We calculated the minimum direct gap, formation energy and mean nearest-neighbour distance for 11 crystals of space group P3m1 and collected the results in the table below. The method was r2SCAN+D3(BJ), and the program was VASP 6.6.1. Unlike the other columns, the mean atomic mass needed no calculation. We worked it out from the formula.

```
crystal     mean atomic mass (u)  minimum direct gap (eV)  formation energy (eV/atom)  mean nearest-neighbour distance (Å)
Hf2Sn2SeS7                    75                      1.6                     −1.2128                                 2.56
ScAlSe3                       62                      1.8                     −1.4696                                 2.46
K2ZnSiH8                      15                      2.8                     −0.0626                                 1.73
Mo2TeSe2S                     85                      0.7                     −0.6781                                 2.52
HfPtSe3S                     107                      1.3                     −1.0822                                 2.54
SiSnSe3S                      69                      1.3                     −0.4117                                 2.55
WMoTe2Se2                    115                      1.2                     −0.4084                                 2.60
W2Mo2Se7S                     95                      1.3                     −0.7236                                 2.51
Cd5HgSe3S3                    91                      0.8                     −0.6699                                 2.57
ZrHf4Se8S2                   100                      1.3                     −1.6286                                 2.64
Al4Te2SeS                     59                      1.8                     −0.6144                                 2.51
```

Of all the crystals, ZrHf4Se8S2 had the largest mean nearest-neighbour distance (2.64 Å), while K2ZnSiH8 had the smallest (1.73 Å). As a rule, a higher mean atomic mass went along with a larger mean nearest-neighbour distance in this table. The rule was a tendency, and it had exceptions. The trend breaks for W2Mo2Se7S and SiSnSe3S. Although the mean atomic mass of W2Mo2Se7S is higher (95 u, compared with 69 u for SiSnSe3S), the mean nearest-neighbour distance of W2Mo2Se7S is smaller (2.51 Å, compared with 2.55 Å). HfPtSe3S was also an exception: its mean atomic mass was higher than that of Cd5HgSe3S3 (107 u against 91 u), yet its mean nearest-neighbour distance was smaller (2.54 Å against 2.57 Å).